Table of volume per atom and maximum zone-centre phonon frequency without LO shift, crystals of space group Fm-3m

Calculated values (PBE, GPAW 26.7.0) of the volume per atom and maximum zone-centre phonon frequency without LO shift are tabulated for 12 crystals of space group Fm-3m.

| crystal | volume per atom (Å³) | max. phonon at Γ, no LO shift (cm⁻¹) |
|---|---|---|
| Mg2FeH6 | 7.3 | 1915.2 |
| Ca2FeH6 | 9.6 | 1713.9 |
| Sr2FeH6 | 11.5 | 1643.3 |
| Rb2KScH6 | 19.3 | 1396.2 |
| Cs2NaLaF6 | 20.9 | 435.5 |
| Li3Ge | 15.2 | 384.9 |
| Li3Ag | 16.9 | 350.9 |
| Li3Hg | 17.7 | 345.3 |
| Cs2LiYCl6 | 29.8 | 267.9 |
| Cs2LiInCl6 | 28.7 | 261.4 |
| Cs2InCuBr6 | 32.8 | 146.0 |
| Sr3In | 40.6 | 112.6 |

The highest maximum zone-centre phonon frequency without LO shift in the table is found for Mg2FeH6 (1915.2 cm⁻¹), the lowest for Sr3In (112.6 cm⁻¹). Where the maximum zone-centre phonon frequency without LO shift is higher, the volume per atom is mostly smaller. Against the tendency, the volume per atom of Rb2KScH6 is larger than that of Li3Ge (19.3 Å³ against 15.2 Å³), although Rb2KScH6 has the higher maximum zone-centre phonon frequency without LO shift (1396.2 cm⁻¹ against 384.9 cm⁻¹). The maximum zone-centre phonon frequency without LO shift falls step by step along Mg2FeH6 1915.2 cm⁻¹, Ca2FeH6 1713.9 cm⁻¹, Sr2FeH6 1643.3 cm⁻¹, where only one element changes, down its group.

PBE usually gives volumes slightly larger than measured, and so densities slightly too low.